For 8 crystals that contain tin, the elastic constant C12, maximum zone-centre phonon frequency without LO shift and density given below were calculated with PET-OMat-S using UPET.

```
crystal	C12 (GPa)	max. phonon at Γ, no LO shift (cm⁻¹)	density (g/cm³)
VCoSn (half-Heusler)	86.5	251	7.8
SnC (wurtzite)	58.6	615	6.6
CaCdCu4Sn2S8 (P-42m)	55.4	340	4.2
MnCo2RuSn2 (P-3m1)	114.4	221	9.6
ZrSnSe4 (P-4m2)	80.0	218	5.6
InNi2Sn (Heusler)	101.3	156	9.2
GaSnTe2 (P4/mmm)	41.4	82	6.2
Mg2CdSn2S5 (I4/mmm)	48.9	299	4.3
```

Comparing any two crystals, the one with the higher density usually has the higher elastic constant C12 too. GaSnTe2 and CaCdCu4Sn2S8 go against this tendency: GaSnTe2 has the higher density (6.2 g/cm³ against 4.2 g/cm³), yet its elastic constant C12, 41.4 GPa, is lower than that of CaCdCu4Sn2S8, 55.4 GPa. Whether every crystal listed here can actually be made is not settled by these calculations, and some are purely hypothetical.